# The density and volume per atom of crystals that contain phosphorus

We calculated the density and volume per atom of 19 crystals that contain phosphorus. The calculations used PBE and were run in VASP. The mean atomic mass is not a result of the calculations. It follows from the formula.

```
crystal,density (g/cm³),volume per atom (Å³),mean atomic mass (u)
BP (rock salt),3.45,10.1,20.89
Ga2PN (I4/mmm),5.54,13.8,46.11
ScB2P3 (R-3m),3.00,14.7,26.58
Ta3P2 (Fmmm),12.63,15.9,120.96
P2S (P4_2/nmc),3.06,17.0,31.34
BaNi2P2 (I4/mmm),5.62,18.7,63.33
ScAl2P3 (P4mm),2.83,18.8,31.97
PtP (wurtzite),9.81,19.1,113.03
GaIn2P3 (P-3m1),5.47,19.8,65.38
SnP2 (Imma),4.98,20.1,60.22
GaP2 (P-3m1),3.49,20.9,43.89
SrCaLi2P2 (P4/mmm),2.57,21.9,33.92
ReP2 (I4/mmm),6.08,22.6,82.72
Ge5P (I4/mmm),4.71,23.1,65.69
GaIn2P3 (P3m1),4.42,24.6,65.38
Si2Ge2P (P6/mmm),3.10,24.9,46.48
Pb2P (Pmn2_1),8.69,28.4,148.46
PTe2 (Pn-3m),4.56,34.7,95.39
Rb2Zn2P (P-3m1),3.04,36.4,66.53
```

The density and the mean atomic mass tend to rise together. A higher density usually comes with a higher mean atomic mass. An exception to the trend: Ga2PN has a higher density than Rb2Zn2P (5.54 g/cm³ against 3.04 g/cm³), but a lower mean atomic mass (46.11 u against 66.53 u).

Why is Rb2Zn2P less dense than Ga2PN? Its atoms are heavier, but they need more space. The volume per atom is 36.4 Å³ for Rb2Zn2P and 13.8 Å³ for Ga2PN. This explains the result. The density is highest for Ta3P2 (12.63 g/cm³) and lowest for SrCaLi2P2 (2.57 g/cm³).